Calculated values of in-plane Young's modulus and electron affinity for a set of sheets that contain gallium

Here you will find 9 sheets that contain gallium together with their in-plane Young's modulus and electron affinity. Every value comes from an r2SCAN calculation run in the unnamed code.

\begin{tabular}{lrr}
\hline
crystal & in-plane Young's modulus (N/m) & electron affinity (eV) \\
\hline
GaInTe2 & 52.47 & 3.83 \\
GaSe & 77.39 & 3.57 \\
GaTe & 63.45 & 3.70 \\
ZnGa2S4 & 127.19 & 3.81 \\
GaInS2 & 70.58 & 4.19 \\
Ga2SeS & 82.79 & 3.66 \\
Ga3InTe4 & 56.94 & 3.85 \\
GaInSe3 & 78.51 & 5.85 \\
ZnGa2Se4 & 107.87 & 4.14 \\
\hline
\end{tabular}

In this table, in-plane Young's modulus and electron affinity do not appear to be related in any clear way. Although GaSe and GaInSe3 match closely in in-plane Young's modulus, at 77.39 N/m and 78.51 N/m, they differ clearly in electron affinity, at 3.57 eV and 5.85 eV. Averaged over the 3 crystals that contain tellurium, the in-plane Young's modulus is 57.62 N/m. For the remaining crystals it is 90.72 N/m. Among the crystals in the table, ZnGa2S4 has the highest in-plane Young's modulus at 127.19 N/m, and GaInTe2 has the lowest at 52.47 N/m.